All entries in the table come from PBEsol calculations in the unnamed plane-wave code and give the band gap and density of 6 crystals that contain nitrogen.

```json
[
  {"crystal": "LaReN3", "structure": "cubic perovskite", "band gap (eV)": 0.0, "density (g/cm³)": 10.11},
  {"crystal": "YTaN3", "structure": "R3c", "band gap (eV)": 0.0, "density (g/cm³)": 8.22},
  {"crystal": "Nb3N5", "structure": "Cmcm", "band gap (eV)": 0.7, "density (g/cm³)": 5.72},
  {"crystal": "GaAl3N4", "structure": "Cmc2_1", "band gap (eV)": 3.5, "density (g/cm³)": 4.01},
  {"crystal": "BN", "structure": "P6_422", "band gap (eV)": 3.6, "density (g/cm³)": 3.65},
  {"crystal": "BN", "structure": "Fmm2", "band gap (eV)": 3.8, "density (g/cm³)": 2.13}
]
```

LaReN3 has the highest density (10.11 g/cm³) and BN (Fmm2) the lowest density (2.13 g/cm³). Across the table, a higher density generally occurs with a smaller band gap.